For this exercise we took 8 crystals of space group Cmc2_1 that contain phosphorus and calculated their volume per atom and lattice parameter c with SevenNet-l3i5, using SevenNet. The results are in the table. The mean atomic mass in the table was not a result of the calculations. It followed directly from the chemical formula.

\begin{tabular}{lrrr}
\hline
crystal & mean atomic mass (u) & volume per atom (Å³) & c (Å) \\
\hline
B3SbP2 & 36.0 & 13.655 & 5.59 \\
Al3As2P & 43.6 & 22.481 & 6.54 \\
MoP2 & 52.6 & 14.920 & 5.05 \\
Ga2InP3 & 57.9 & 22.667 & 6.53 \\
BaSrZnP2 & 70.5 & 27.442 & 7.49 \\
BaSrCdP2 & 79.9 & 29.134 & 7.50 \\
WP2 & 81.9 & 14.921 & 5.02 \\
BaSrHgP2 & 97.5 & 29.062 & 7.30 \\
\hline
\end{tabular}

As a rule, a larger volume per atom went along with a larger lattice parameter c in this table. The rule was a tendency, and it had exceptions. Not all crystals followed this. Compared with B3SbP2, WP2 had a larger volume per atom, 14.921 Å³ against 13.655 Å³, and still a smaller lattice parameter c, 5.02 Å against 5.59 Å. For the series BaSrZnP2 7.49 Å, BaSrCdP2 7.50 Å, BaSrHgP2 7.30 Å, we replaced one element by the next one down its group. The lattice parameter c changed direction along the way. The largest lattice parameter c in the table belonged to BaSrCdP2, with 7.50 Å, and the smallest to WP2, with 5.02 Å.